**Density, mean nearest-neighbour distance and net spin moment per atom for crystals that contain vanadium**

This table holds density, mean nearest-neighbour distance and net spin moment per atom of 10 crystals that contain vanadium. None of it is measured. I calculated everything with vdW-DF in SIESTA 5.4.2.

\begin{tabular}{lrrr}
\hline
crystal & density (g/cm³) & mean nearest-neighbour distance (Å) & net moment per atom (μB) \\
\hline
ZrHf2VO8 (Cmmm) & 6.968 & 2.038 & 0.08 \\
LiV2O4 (P2/m) & 3.812 & 2.017 & 0.43 \\
LiV2O4 (spinel) & 3.879 & 1.991 & 0.42 \\
VAlO3 (cubic perovskite) & 4.260 & 1.982 & 0.40 \\
LiV2O4 (P2\_1/m) & 3.576 & 1.951 & 0.43 \\
TiVO4 (I-4m2) & 3.877 & 1.944 & 0.17 \\
Li2VMn3O8 (C2/m) & 4.011 & 1.934 & 0.42 \\
TiVO4 (Pmn2\_1) & 4.215 & 1.916 & 0.17 \\
VWO5 (Cc) & 6.435 & 1.820 & 0.14 \\
V2Mn2O7 (C2/m) & 3.712 & 1.812 & 0.91 \\
\hline
\end{tabular}

The net spin moment per atom and the density tend to move in opposite directions here. Li2VMn3O8 and TiVO4 (I-4m2) go against this. Li2VMn3O8 has the larger net spin moment per atom (0.42 μB against 0.17 μB), yet its density is higher: 4.011 g/cm³ against 3.877 g/cm³. The density is highest for ZrHf2VO8, with 6.968 g/cm³, and lowest for LiV2O4 (P2_1/m), with 3.576 g/cm³. The 4 crystals that contain lithium have a mean density of 3.820 g/cm³. The others average 4.911 g/cm³.